## Volume per atom and formation energy: calculated values for crystals of two elements

This table gives calculated values of the volume per atom and formation energy for 9 crystals of two elements, obtained with LDA in GPAW.

| crystal | structure | volume per atom (Å³) | formation energy (eV/atom) |
|---|---|---|---|
| HfO2 | P2_1/c | 11.102 | -3.9049 |
| TiSe2 | CdI2 type | 19.728 | -1.1596 |
| MoN | P6_3/mmc | 9.574 | -0.8460 |
| NbB2 | P6/mmm | 8.892 | -0.8002 |
| PtGe | Pnma | 15.815 | -0.5113 |
| MnPt3 | Cu3Au type | 14.137 | -0.2088 |
| AlAg | NiAs type | 15.765 | -0.0870 |
| MnFe2 | CdI2 type | 9.799 | -0.0563 |
| TaSi | I-4m2 | 16.109 | 0.1065 |

Knowing the formation energy of a crystal in this table does not allow a useful estimate of its volume per atom. The volume per atom ranges from 8.892 Å³ for NbB2 to 19.728 Å³ for TiSe2.